Below are 18 crystals of space group Cmcm with their volume per atom, density and formation energy. The values come from PBEsol calculations run in the unnamed plane-wave code.

| crystal | volume per atom (Å³) | density (g/cm³) | formation energy (eV/atom) |
|---|---|---|---|
| Cs2PbTe3 | 44.4 | 5.33 | -0.656 |
| ThNaCuS3 | 21.9 | 5.24 | -1.420 |
| MgZn3Ag2 | 15.7 | 7.67 | -0.019 |
| ThZn4Co | 16.8 | 9.13 | -0.162 |
| LiCuO | 12.5 | 3.83 | -1.098 |
| ThGa4Co | 17.3 | 9.14 | -0.526 |
| NbC | 12.0 | 7.26 | -0.256 |
| Na9Ga4 | 25.8 | 2.40 | 0.009 |
| Ta2WC3 | 10.7 | 15.05 | -0.392 |
| SrZnO2 | 13.6 | 5.66 | -2.153 |
| VGa | 13.7 | 7.30 | -0.166 |
| LaAu | 26.6 | 10.48 | -0.788 |
| Ti3O5 | 11.3 | 4.09 | -3.033 |
| Ta2WSi3 | 15.9 | 10.94 | 0.115 |
| Tl2PbO3 | 19.2 | 9.59 | -0.660 |
| BaTe2O6 | 14.6 | 6.15 | -1.605 |
| Ta2WGe3 | 17.0 | 12.46 | 0.281 |
| SrO2 | 17.0 | 3.89 | -1.950 |

The volume per atom and the formation energy show no clear relation in this table.